**Substitution energy and change in volume per atom for a set of sulfur-doped crystals that contain selenium**

This table gives calculated values of the substitution energy and change in volume per atom for 15 sulfur-doped crystals that contain selenium. All values come from PBE+D3(BJ) calculations run in VASP.

| crystal | crystal structure | defect | substitution energy (eV) | change in volume (%) |
|---|---|---|---|---|
| BiSbTe2Se | R3m | S-doped, cell of 35 atoms | −0.09 | −0.41 |
| HfTiSe4 | P-3m1 | S-doped, cell of 24 atoms | −0.37 | −0.68 |
| Sb2Se3 | Pnma | S-doped, cell of 40 atoms | −0.15 | −0.30 |
| W3MoSe8 | Pmm2 | S-doped, cell of 24 atoms | −0.57 | −0.72 |
| PtSe2 | CdI2 type | S-doped, cell of 27 atoms | −0.07 | −0.57 |
| TiPtSe4 | P-3m1 | S-doped, cell of 24 atoms | −0.36 | −0.58 |
| Bi4Se3 | R-3m | S-doped, cell of 28 atoms | −0.04 | −0.63 |
| Se | P3_221 | S-doped, cell of 27 atoms | 0.02 | −0.15 |
| PtTeSe | P3m1 | S-doped, cell of 27 atoms | 0.02 | −0.74 |
| MoTeSe | P-3m1 | S-doped, cell of 24 atoms | −0.39 | −0.69 |
| NbW2MoSe8 | Pmm2 | S-doped, cell of 24 atoms | −0.47 | −0.74 |
| NbMo3Se8 | Pmm2 | S-doped, cell of 24 atoms | −0.43 | −0.68 |
| HfTeSe | P3m1 | S-doped, cell of 27 atoms | −0.51 | −0.46 |
| Sb4Te3Se3 | P-1 | S-doped, cell of 30 atoms | −0.06 | −0.68 |
| Hf4TeSe7 | Pm | S-doped, cell of 24 atoms | −0.51 | −0.56 |

For these crystals, knowing the substitution energy tells you little about the change in volume per atom. On average, the change in volume per atom is −0.71 % for the 4 crystals that contain molybdenum. For the remaining crystals it is −0.52 %.